Lattice parameter a and formation energy of crystals of space group Imm2 that contain carbon

Listed are 9 crystals of space group Imm2 that contain carbon with their lattice parameter a and formation energy, as calculated with r2SCAN in GPAW 26.7.0.

```
crystal      a (Å)  formation energy (eV/atom)
Hf2Al3C2N3    3.08                     -1.0275
Hf2AlC        3.15                     -0.3093
Si5GeC4       3.17                     -0.0036
Hf2TiTaNbC5   3.19                     -0.9722
TaNbTeC       3.20                     -0.0598
Si2C          3.22                      0.0808
GeSn5C4       3.69                      0.6944
Si2Ge2SnC     3.80                      0.1784
ZrSi2Ge2C     3.86                      0.0476
```

- In most cases, the lattice parameter a increases as the formation energy does.
- An exception: the formation energy of GeSn5C4 is higher than that of ZrSi2Ge2C (0.6944 eV/atom against 0.0476 eV/atom), whereas its lattice parameter a is smaller (3.69 Å against 3.86 Å).
- The mean lattice parameter a is 3.63 Å for the 4 crystals that contain germanium and 3.17 Å for the remainder.
- ZrSi2Ge2C has the largest lattice parameter a in the table, 3.86 Å. The smallest lattice parameter a, 3.08 Å, belongs to Hf2Al3C2N3.